### Density and maximum atomic spin moment of crystals that contain platinum

The table lists density and maximum atomic spin moment for 7 crystals that contain platinum. We compute every value with HSEsol, running the unnamed code.

```
crystal             density (g/cm³)  max. spin moment of an atom (μB)
MnFe2Pt5 (I4/mmm)              16.4                               4.3
Fe2PdPt5 (I4/mmm)              17.3                               3.8
Fe2NiPt5 (I4/mmm)              17.1                               3.8
Fe2CoPt5 (I4/mmm)              16.9                               3.7
Fe2PtSn (F-43m)                12.0                               3.3
Fe3Pt (Cu3Au type)             11.5                               3.3
Co3Pt (Cu3Au type)             12.7                               2.2
```

The density runs from 11.5 g/cm³ for Fe3Pt up to 17.3 g/cm³ for Fe2PdPt5. Density and maximum atomic spin moment tend to move together here: a higher density usually comes with a larger maximum atomic spin moment. One exception shows up with Fe2PdPt5 and MnFe2Pt5: Fe2PdPt5 has the higher density (17.3 g/cm³ against 16.4 g/cm³), and still its maximum atomic spin moment is smaller, 3.8 μB against 4.3 μB.